Calculated change in volume per atom, substitution energy and distance to the site's neighbours for 12 antimony-doped crystals are given in the table. The calculations used r2SCAN as implemented in VASP.

| crystal | crystal structure | defect | change in volume (%) | substitution energy (eV) | mean distance to neighbours (Å) |
|---|---|---|---|---|---|
| KBi2 | cubic Laves | Sb-doped, cell of 24 atoms | -0.6 | 0.048 | 3.324 |
| Ba4Bi3 | I-43d | Sb-doped, cell of 28 atoms | -0.4 | -0.258 | 3.658 |
| TiRuTe | half-Heusler | Sb-doped, cell of 24 atoms | 0.2 | 0.459 | 2.660 |
| Bi2TeO2 | I4/mmm | Sb-doped, cell of 25 atoms | 0.7 | 1.583 | 3.754 |
| Zn2TeSe | P-4m2 | Sb-doped, cell of 32 atoms | 1.2 | 2.255 | 2.583 |
| Ba2HfTiO6 | Amm2 | Sb-doped, cell of 40 atoms | 1.4 | 6.675 | 2.102 |
| MgTiO3 | R3c | Sb-doped, cell of 40 atoms | 1.5 | 6.599 | 2.000 |
| CdAs2 | I4_122 | Sb-doped, cell of 24 atoms | 1.5 | 0.223 | 2.744 |
| Si3Ge | Pmc2_1 | Sb-doped, cell of 32 atoms | 1.6 | 1.160 | 2.584 |
| AlN | wurtzite | Sb-doped, cell of 72 atoms | 1.7 | 7.340 | 2.235 |
| Hf3N4 | I-43d | Sb-doped, cell of 28 atoms | 1.7 | 7.758 | 2.386 |
| Si5Ge2SnC4 | R3 | Sb-doped, cell of 24 atoms | 3.6 | 1.901 | 2.503 |

Of the crystals listed, Sb-doped Bi2TeO2 has the largest distance to the site's neighbours, at 3.754 Å, while Sb-doped MgTiO3 has the smallest, at 2.000 Å. On the whole, the distance to the site's neighbours runs against the substitution energy: where the substitution energy is higher, the distance to the site's neighbours is usually smaller. An exception is Sb-doped Bi2TeO2: its substitution energy (1.583 eV) is higher than that of Sb-doped CdAs2 (0.223 eV), yet its distance to the site's neighbours (3.754 Å) is larger than that of Sb-doped CdAs2 (2.744 Å). A mean distance to the site's neighbours of 3.579 Å is found for the 3 crystals that contain bismuth, compared with 2.422 Å for the remainder. The defect energies are for neutral defects, with atoms exchanged against the pure elements.